Band gaps across crystals of two elements

Let's look at 7 crystals of two elements. We use VASP with LAK to calculate their band gaps, and the table sums them up. The geometry comes from another method: we relax each crystal structure with r2SCAN+D3(BJ) before computing anything else. We work out the mean atomic mass from the formula, so it isn't a result of the calculations.

```
crystal  structure  mean atomic mass (u)  band gap (eV)
PtSe2    CdI2 type                 117.7            0.0
GaTe      P6_3/mmc                  98.7            0.6
InSe           R3m                  96.9            1.2
SnO         Pmn2_1                  67.4            1.8
GaS       P6_3/mmc                  50.9            2.2
YCl3          C2/m                  48.8            5.2
H2O         P4_2nm                   6.0            6.3
```

If we sort the crystals by mean atomic mass, we get exactly the reverse of the order by band gap, with no exception. If we scan the band gap column, H2O comes out on top and PtSe2 ends up at the bottom.